# A survey of films with (001) faces by calculated band gap, ionisation energy and electron affinity

Calculations with HSE06@PBE in GPAW 26.7.0 supply the band gap, ionisation energy and electron affinity of the 10 films with (001) faces gathered in the following table. The structures used here had been relaxed beforehand with PBE.

| crystal | crystal structure | film | band gap (eV) | ionisation energy (eV) | electron affinity (eV) |
|---|---|---|---|---|---|
| Li2CO3(001) | C2/c | 5.8 Å | 6.66 | 7.4 | 0.8 |
| NaF(001) | rock salt | 9.4 Å | 7.66 | 8.6 | 1.0 |
| NaSb(001) | P2_1/c | 5.6 Å | 1.67 | 3.9 | 2.3 |
| Mg2ZnO3(001) | Immm | 9.1 Å | 2.98 | 5.8 | 2.8 |
| NaBiO2(001) | C2/c | 7.2 Å | 2.21 | 5.1 | 2.9 |
| HfO2(001) | Pbca | 15.3 Å | 5.43 | 8.4 | 3.0 |
| Hf2S3O(001) | P2_1 | 6.6 Å | 2.67 | 6.5 | 3.8 |
| Na3AsS4(001) | P-42_1c | 14.4 Å | 2.80 | 6.7 | 3.9 |
| ZnO(001) | rock salt | 10.8 Å | 2.33 | 6.6 | 4.3 |
| GeO2(001) | rutile | 5.8 Å | 3.89 | 9.5 | 5.6 |

The ionisation energy ranges from 3.9 eV for NaSb(001) to 9.5 eV for GeO2(001). Crystals with a higher ionisation energy mostly have a larger band gap as well. Against this tendency, ZnO(001) has a higher ionisation energy than Mg2ZnO3(001) (6.6 eV against 5.8 eV) but a smaller band gap (2.33 eV against 2.98 eV).